**Point defects in crystals that contain tellurium, calculated distance to the site's neighbours and substitution energy**

The table holds distance to the site's neighbours and substitution energy for 6 point defects in crystals that contain tellurium. The values come from PBE calculations run in GPAW.

```
crystal,crystal structure,defect,mean distance to neighbours (Å),substitution energy (eV)
Zn6TeS5,Cm,"In-doped, cell of 24 atoms",2.661,1.32
ZnCd3Te3Se,R3m,"Ga-doped, cell of 32 atoms",2.764,0.78
CdTe,zinc blende,"Ga-doped, cell of 32 atoms",2.822,0.95
PtTe2,–,"Bi-doped, sheet, cell of 36 atoms",3.052,1.56
Cd6Te2SeS3,P3m1,"I-doped, cell of 36 atoms",3.075,0.28
Ca3TeC,Pm-3m,"I-doped, cell of 35 atoms",3.638,1.10
```

Sorting by substitution energy gives no recognisable order in distance to the site's neighbours.

All defects here are neutral. Energies are given for atom exchange with the pure elements.